## Hydrogen interstitials in crystals that contain oxygen, calculated maximum shift of a host atom and defect formation energy

We calculated maximum shift of a host atom and defect formation energy for 10 hydrogen interstitials in crystals that contain oxygen with SevenNet-0, using SevenNet 0.13.0. The table gives the results.

```
crystal,crystal structure,defect,max. shift of a host atom (Å),defect formation energy (eV)
ZnAl4CdO8,F-43m,"H interstitial, cell of 29 atoms",0.645,1.85
MgZn2O3,I-4m2,"H interstitial, cell of 31 atoms",0.601,1.02
Zr3HfO8,Pmm2,"H interstitial, cell of 25 atoms",0.529,1.54
SiGeSnO6,P1,"H interstitial, cell of 28 atoms",0.422,-0.32
NaRhO2,R-3m,"H interstitial, cell of 29 atoms",0.412,0.29
Mg5Zn2O7,C2/m,"H interstitial, cell of 43 atoms",0.310,2.45
Ti3NbO8,Cmmm,"H interstitial, cell of 25 atoms",0.258,0.39
AlGaO3,R32,"H interstitial, cell of 41 atoms",0.227,1.29
Al2O3,C2/m,"H interstitial, cell of 61 atoms",0.185,0.81
Ba2TiNbO6,P4/mmm,"H interstitial, cell of 31 atoms",0.149,1.04
```

Across these crystals, the maximum shift of a host atom gives no clear indication of the defect formation energy. The defects carry no charge, and atoms added or removed are taken from or given to the pure elements.